## Computed volume per atom and formation energy: crystals that contain oxygen

MACE calculations with MACE-MPA-0 give the volume per atom and formation energy listed here for 11 crystals that contain oxygen. Unlike the other columns, mean atomic mass needs no calculation beyond the formula.

```
crystal                volume per atom (Å³)  mean atomic mass (u)  formation energy (eV/atom)
BaSrCaMgGe2O8 (P3m1)                  14.05                    40                      -2.598
NaNdSO (P4/nmm)                       19.12                    54                      -2.248
Sn3PbO8 (Cmmm)                        13.10                    58                      -1.603
ZrTiO4 (P2_1)                         11.12                    34                      -3.297
Ba3Y2O6 (I4/mmm)                      19.39                    62                      -3.081
Gd2SeO2 (I4/mmm)                      18.50                    85                      -3.131
AgO (P4_2/mmc)                        14.93                    62                      -0.231
Al4Cd2S7O (R3m)                       18.49                    41                      -1.070
TiBe2GeO6 (R3)                         9.69                    23                      -2.427
CaYAlO4 (I4mm)                        11.49                    31                      -3.341
Na2La2Si3O10 (I4/mmm)                 11.15                    33                      -2.860
```

Volume per atom ranges from 9.69 Å³ for TiBe2GeO6 to 19.39 Å³ for Ba3Y2O6. Crystals with a higher mean atomic mass mostly have a larger volume per atom as well. An exception: AgO has a higher mean atomic mass than NaNdSO (62 u against 54 u), while its volume per atom is smaller (14.93 Å³ against 19.12 Å³).